The table lists the volume per atom, maximum zone-centre phonon frequency without LO shift and density of 13 crystals of space group P6_3mc, as calculated with PET-OMat-S in UPET 0.3.1.

```
crystal	volume per atom (Å³)	max. phonon at Γ, no LO shift (cm⁻¹)	density (g/cm³)
Sc2BN3	12.01	1215.55	3.3
VBC2	9.07	746.41	3.9
MoSi2C3	11.23	789.29	4.6
LiYGe	20.10	449.17	4.6
La4MgS6O	22.48	359.58	4.9
ZnPbS2	27.04	303.83	5.2
ZrC	15.39	541.10	5.6
GeSn3C2	20.28	530.82	6.2
AgGeN	14.77	528.18	7.3
HfTiC2	14.02	695.44	7.4
ZrNiGe	16.08	251.29	7.7
TaBC2	10.78	837.10	8.3
NbNiGe	14.73	261.41	8.4
```

The volume per atom is mostly smaller where the maximum zone-centre phonon frequency without LO shift is higher. This tendency is not followed by GeSn3C2 and NbNiGe. Although GeSn3C2 has the higher maximum zone-centre phonon frequency without LO shift (530.82 cm⁻¹ against 261.41 cm⁻¹), its volume per atom is larger (20.28 Å³ against 14.73 Å³).

A further exception is given by Sc2BN3 and VBC2. The maximum zone-centre phonon frequency without LO shift of Sc2BN3 (1215.55 cm⁻¹) is higher than that of VBC2 (746.41 cm⁻¹), yet the volume per atom of Sc2BN3 (12.01 Å³) is larger than that of VBC2 (9.07 Å³). When the 3 crystals that contain boron are taken separately, their mean volume per atom is 10.62 Å³, against 17.61 Å³ for all others.